Below are the work function, surface energy and density of states near the Fermi level of 18 films with (11-20) faces. They come from PBE calculations in GPAW.

```
crystal          crystal structure    film  work function (eV)  surface energy (J/m²)  DOS within 0.2 eV of the Fermi level (states/eV per atom)
WC(11-20)                  WC type   7.3 Å                 4.7                   3.77                                                      0.401
TiWC(11-20)                   P3m1   7.5 Å                 3.6                   3.28                                                      0.811
ZrHfCN(11-20)                 P3m1   9.6 Å                 3.5                   2.75                                                      0.447
Ir(11-20)                      hcp   8.3 Å                 5.0                   2.73                                                      1.185
TiTaAlC(11-20)              P6_3mc   7.7 Å                 3.5                   2.70                                                      0.625
TaP(11-20)                 WC type  11.6 Å                 4.2                   2.55                                                      0.465
TaWN2(11-20)                 P-6m2   5.8 Å                 4.5                   2.19                                                      0.605
Ni2H(11-20)                   R-3m   5.1 Å                 4.6                   2.00                                                      1.480
NbMoN2(11-20)                P-6m2   4.4 Å                 4.0                   1.80                                                      0.707
TiMoCS(11-20)                P-6m2   6.4 Å                 4.6                   1.61                                                      0.615
CoPtO2(11-20)                 R-3m   7.1 Å                 4.6                   1.53                                                      0.572
Al4CuRu(11-20)                R-3m   4.1 Å                 4.3                   1.33                                                      0.774
PdRuSi4(11-20)                R-3m   8.1 Å                 4.6                   1.13                                                      0.433
Ga3CoCu(11-20)                P3m1   4.1 Å                 4.4                   1.10                                                      0.659
CaSiGe(11-20)                  R3m   5.9 Å                 3.6                   0.83                                                      0.758
NaSn2As2(11-20)               R-3m   6.1 Å                 4.4                   0.55                                                      0.889
MnCrTe2(11-20)               P-3m1   8.4 Å                 4.3                   0.48                                                      0.580
Sb(11-20)                     R-3m  17.5 Å                 4.3                   0.45                                                      0.339
```

The highest density of states near the Fermi level in the table belongs to Ni2H(11-20) (1.480 states/eV per atom). The lowest density of states near the Fermi level belongs to Sb(11-20) (0.339 states/eV per atom). In this table, surface energy and density of states near the Fermi level show no clear relation. The surface energy of Ir(11-20) (2.73 J/m²) is close to that of TiTaAlC(11-20) (2.70 J/m²). The density of states near the Fermi level, however, is 1.185 states/eV per atom for Ir(11-20) and 0.625 states/eV per atom for TiTaAlC(11-20).